Density, formation energy and volume per atom of crystals that contain mercury

The density, formation energy and volume per atom of 13 crystals that contain mercury were calculated with LDA in CP2K and are listed below. The mean atomic mass follows directly from the formula and was not calculated.

| crystal | structure | density (g/cm³) | formation energy (eV/atom) | mean atomic mass (u) | volume per atom (Å³) |
|---|---|---|---|---|---|
| Hg4Te2SeS | Pm | 8.106 | -0.178 | 146 | 29.924 |
| HgCdTe2 | R3m | 6.987 | -0.258 | 142 | 33.759 |
| HgSe | rock salt | 10.417 | -0.140 | 140 | 22.282 |
| Hg4TeSeS2 | Pmm2 | 8.035 | -0.205 | 134 | 27.720 |
| MnHgTe2 | R3m | 6.722 | -0.005 | 128 | 31.543 |
| HgCdSe2 | Cm | 7.021 | -0.358 | 118 | 27.845 |
| NaHgSb | P6_3/mmc | 7.066 | -0.245 | 115 | 27.051 |
| Cd3HgTe2S2 | P3m1 | 6.157 | -0.398 | 107 | 28.896 |
| CdHgSeS | Pmm2 | 6.729 | -0.411 | 106 | 26.162 |
| Zn3HgTe3S | Pmm2 | 6.351 | -0.419 | 101 | 26.525 |
| ZnCd2HgSe4 | Pm | 6.405 | -0.465 | 101 | 26.142 |
| Ni4Hg3Si3 | Pm | 10.660 | -0.181 | 92 | 14.343 |
| NiHgO2 | R-3m | 10.296 | -0.790 | 73 | 11.745 |

Mean atomic mass and formation energy mostly rise together: a higher mean atomic mass usually means a higher formation energy. HgCdSe2 and Ni4Hg3Si3 go against this. HgCdSe2 has the higher mean atomic mass (118 u against 92 u), yet its formation energy is lower: -0.358 eV/atom against -0.181 eV/atom. LDA usually gives volumes slightly smaller than measured, and so densities slightly too high.